For 12 crystals of space group P4/mmm, the Fermi velocity and mean nearest-neighbour distance were calculated with PBE using GPAW, and the table gives the results. The mean atomic mass is not a calculated result but follows from the formula.

| crystal | mean Fermi velocity (×10⁵ m/s) | mean atomic mass (u) | mean nearest-neighbour distance (Å) |
|---|---|---|---|
| Nb2CN | 8.12 | 52.96 | 2.2203 |
| TaVCN | 5.07 | 64.48 | 2.1468 |
| TiAlMo2 | 3.71 | 66.69 | 2.6452 |
| TaNbN2 | 8.44 | 75.47 | 2.2057 |
| TaNbSiC | 5.94 | 78.49 | 2.4080 |
| La2GaCu | 3.13 | 102.77 | 3.2121 |
| CuIr | 3.33 | 127.88 | 2.6679 |
| NiHg | 5.25 | 129.64 | 2.7311 |
| TaRu | 4.77 | 141.01 | 2.7567 |
| Hg2TeSe | 6.29 | 151.94 | 2.9858 |
| HfTa | 4.26 | 179.72 | 2.9489 |
| IrW | 7.74 | 188.03 | 2.7719 |

At 3.2121 Å, the mean nearest-neighbour distance of La2GaCu is the largest in the set, and at 2.1468 Å, that of TaVCN is the smallest. In most pairs, the crystal with the higher mean atomic mass also has the larger mean nearest-neighbour distance. TaRu and La2GaCu run against this tendency: TaRu has the higher mean atomic mass (141.01 u against 102.77 u), yet its mean nearest-neighbour distance is smaller, 2.7567 Å against 3.2121 Å.